Below are calculated values of the volume per atom, density, Young's modulus and bulk modulus for 11 crystals of space group I-4m2 that contain antimony. The method throughout was PET-OMAD-S, run in UPET 0.3.1.

| crystal | volume per atom (Å³) | density (g/cm³) | Young's modulus (GPa) | bulk modulus (GPa) |
|---|---|---|---|---|
| AlB2SbP2 | 16.31 | 3.942 | 163.5 | 107.07 |
| Al5SbAs2P2 | 22.96 | 3.387 | 89.6 | 69.52 |
| Al7SbAs6 | 23.71 | 3.802 | 87.7 | 63.94 |
| Ga5SbAs4 | 23.81 | 5.370 | 88.2 | 58.78 |
| Al2InSbP2 | 24.72 | 3.946 | 81.2 | 64.99 |
| Al3Sb2As | 26.94 | 4.102 | 75.9 | 54.37 |
| In5Sb2P3 | 28.81 | 5.248 | 59.7 | 53.61 |
| Ga5BiSb4 | 29.11 | 5.960 | 61.1 | 46.43 |
| Al2InSb3 | 30.82 | 4.796 | 63.7 | 46.91 |
| GaIn2Sb3 | 32.51 | 5.659 | 56.8 | 44.17 |
| AlIn6Sb7 | 33.77 | 5.508 | 55.7 | 44.94 |

On the whole, crystals with a larger volume per atom have a lower bulk modulus. The tendency is not without exceptions. It does not hold for Al2InSbP2 against Al7SbAs6: volume per atom 24.72 Å³ against 23.71 Å³, but bulk modulus 64.99 GPa against 63.94 GPa, so the bulk modulus of Al2InSbP2 is higher.

The highest bulk modulus in the table belongs to AlB2SbP2 (107.07 GPa), and the lowest to GaIn2Sb3 (44.17 GPa). Averaged over the 4 crystals that contain phosphorus, the bulk modulus is 73.80 GPa. For the remainder the average is 51.36 GPa.